For 6 crystals of space group R3c I give here the band gaps. The values come from my own calculations with revPBE, run in SIESTA 5.4.2. The structures used here had been relaxed beforehand with PBEsol, not with the method of the calculations themselves. I did not calculate the mean atomic mass: it follows from the formula alone.

```
crystal  band gap (eV)  mean atomic mass (u)
BiFeO3             0.0                    63
NbAgS3             0.3                    59
AlBiO3             2.9                    57
NbCuS3             0.2                    51
NaNbS3             0.7                    42
ZrZnO3             4.1                    41
```

Of the crystals listed, ZrZnO3 has the largest band gap, 4.1 eV, and BiFeO3 the smallest, 0.0 eV. A larger band gap mostly goes with a lower mean atomic mass in this table. Compare NbAgS3 and NbCuS3. Although the band gap of NbAgS3 (0.3 eV) is larger than that of NbCuS3 (0.2 eV), the mean atomic mass of NbAgS3 (59 u) is higher than that of NbCuS3 (51 u). Among the crystals that contain niobium, 3 in all, the band gap averages 0.4 eV. The remaining crystals average 2.3 eV.

Measured band gaps are usually larger than those calculated with revPBE.